The values in this table come from PBEsol calculations in Quantum ESPRESSO and cover the change in volume per atom and maximum gap near the Fermi level of 13 point defects in crystals that contain oxygen.

| crystal | crystal structure | defect | change in volume (%) | max. gap near the Fermi level (eV) |
|---|---|---|---|---|
| ScAlO3 | R32 | In-doped, cell of 40 atoms | 2.4 | 4.27 |
| NbInO4 | P2/c | Sn-doped, cell of 24 atoms | 1.4 | 3.28 |
| NaLiNb2O6 | R3 | Zn-doped, cell of 40 atoms | −0.4 | 2.64 |
| MgO2 | R-3m | Li-doped, cell of 24 atoms | −0.8 | 2.61 |
| TaNbO5 | Pm | 5% Cl | 0.7 | 1.95 |
| Ba2MgB2O6 | R-3m | 25% Si | 2.3 | 1.92 |
| Ta2O5 | Cmmm | 5% F | 0.4 | 1.91 |
| LiNbO3 | R3c | Pt-doped, cell of 40 atoms | −0.9 | 1.72 |
| MgZnO2 | Pmn2_1 | In-doped, cell of 32 atoms | 2.8 | 1.52 |
| GaInO3 | P6_3/mmc | 5.56% F | 2.1 | 1.30 |
| Sr4As2O | I4/mmm | Ca-doped, cell of 35 atoms | −0.5 | 1.13 |
| ZnO | zinc blende | Al-doped, cell of 32 atoms | −0.1 | 0.68 |
| CrBO3 | R-3c | N-doped, cell of 40 atoms | −0.3 | 0.51 |

Sorting by maximum gap near the Fermi level leaves the change in volume per atom without a recognizable pattern. Ba2MgB2O6 with 25% Si and Ta2O5 with 5% F have nearly the same maximum gap near the Fermi level (1.92 eV and 1.91 eV) but clearly different values of the change in volume per atom (2.3 % and 0.4 %). The largest change in volume per atom belongs to In-doped MgZnO2 (2.8 %), the smallest to Pt-doped LiNbO3 (−0.9 %).